**Density, volume per atom, density of states near the Fermi level and formation energy of crystals of space group P6_3/mmc**

For 16 crystals of space group P6_3/mmc, density, volume per atom, density of states near the Fermi level and formation energy as calculated with PBE using SIESTA.

| crystal | density (g/cm³) | volume per atom (Å³) | DOS within 0.2 eV of the Fermi level (states/eV per atom) | formation energy (eV/atom) |
|---|---|---|---|---|
| CdCuSi | 6.52 | 17.3 | 0.382 | 0.238 |
| Ag3P | 8.17 | 18.0 | 0.167 | 0.143 |
| Re3Mo | 17.87 | 15.2 | 1.073 | 0.127 |
| Zr3Hf | 8.08 | 23.2 | 0.932 | 0.002 |
| Ag3Au | 12.18 | 17.7 | 0.288 | -0.036 |
| RuMoN2 | 9.25 | 10.1 | 0.770 | -0.127 |
| TaRu3 | 13.50 | 14.9 | 1.289 | -0.188 |
| WN | 15.91 | 10.3 | 0.316 | -0.382 |
| InPd2 | 10.50 | 17.3 | 0.378 | -0.459 |
| NiAgO2 | 7.05 | 11.7 | 0.534 | -0.658 |
| CaHgAs | 7.17 | 24.4 | 0.410 | -0.671 |
| Ca2Sn | 3.59 | 30.6 | 0.128 | -0.689 |
| La2Ru2I | 6.83 | 29.5 | 1.019 | -0.691 |
| Hf2SnC | 11.47 | 17.7 | 0.379 | -0.795 |
| TaInS2 | 6.88 | 21.7 | 0.396 | -0.951 |
| CsCuCl3 | 3.62 | 27.8 | 0.837 | -1.293 |

The largest volume per atom belongs to Ca2Sn at 30.6 Å³, the smallest volume per atom to RuMoN2 at 10.1 Å³. Mostly, a crystal with a higher density has a smaller volume per atom. An exception is Ag3Au: its density is higher than that of NiAgO2 (12.18 g/cm³ against 7.05 g/cm³), yet its volume per atom is larger (17.7 Å³ against 11.7 Å³). Ag3Au is denser than NiAgO2 despite its larger volume per atom, because its atoms are heavier on average: 130 u against 50 u. The density of NiAgO2 (7.05 g/cm³) is close to that of CaHgAs (7.17 g/cm³), while their volume per atom differs clearly, 11.7 Å³ against 24.4 Å³.